**Table of effective electron mass and band gap for crystals of three elements**

The table below lists the effective electron mass and band gap of 6 crystals of three elements, calculated with LAK in VASP. All structures were relaxed with r2SCAN before these calculations were carried out. No calculation is needed for the mean atomic mass, which is fixed by the formula of each crystal.

\begin{tabular}{lrrrr}
\hline
crystal & structure & electron mass (mₑ) & band gap (eV) & mean atomic mass (u) \\
\hline
AgC2N3 & Cmcm & 0.45 & 3.43 & 29.0 \\
K3InCl6 & Fm-3m & 0.48 & 4.65 & 44.5 \\
TiGe2O6 & C2 & 1.17 & 4.90 & 32.1 \\
SiGe4Sn & I-4m2 & 0.05 & 0.56 & 72.9 \\
Si5Ge6Sn & Cm & 0.29 & 0.77 & 57.9 \\
GaAlAs2 & Cm & 0.20 & 1.82 & 61.6 \\
\hline
\end{tabular}

The largest band gap in the table is found for TiGe2O6 (4.90 eV), and the smallest band gap for SiGe4Sn (0.56 eV). Where a crystal has a larger effective electron mass than another, its band gap is in most cases larger as well. An exception is found for Si5Ge6Sn and GaAlAs2: Si5Ge6Sn has the larger effective electron mass of the two (0.29 mₑ against 0.20 mₑ), yet its band gap is smaller (0.77 eV against 1.82 eV).